**Table of mean nearest-neighbour distance and maximum atomic spin moment for crystals that contain scandium**

This table holds calculated values, not measured ones: the mean nearest-neighbour distance and maximum atomic spin moment of 6 crystals that contain scandium, obtained with PBE in VASP. The mean atomic mass is given by the formula and does not depend on the calculations.

```
crystal     structure  mean nearest-neighbour distance (Å)  max. spin moment of an atom (μB)  mean atomic mass (u)
TmSc          WC type                                 3.39                              1.21                   107
ScFeBiO        P4/nmm                                 2.39                              2.63                    81
ScIn3Fe2S8       R-3m                                 2.42                              3.27                    54
ScMn2SbO6       Fm-3m                                 2.14                              4.57                    37
ScTiFe2O6          R3                                 1.97                              3.85                    30
NaScMn2O6       I-42m                                 1.98                              2.63                    27
```

The largest mean nearest-neighbour distance in the table belongs to TmSc, at 3.39 Å, and the smallest to ScTiFe2O6, at 1.97 Å. A higher mean atomic mass usually goes with a larger mean nearest-neighbour distance here. Compare ScFeBiO with ScIn3Fe2S8. Although ScFeBiO has the higher mean atomic mass, 81 u against 54 u, its mean nearest-neighbour distance of 2.39 Å is smaller than that of ScIn3Fe2S8, 2.42 Å.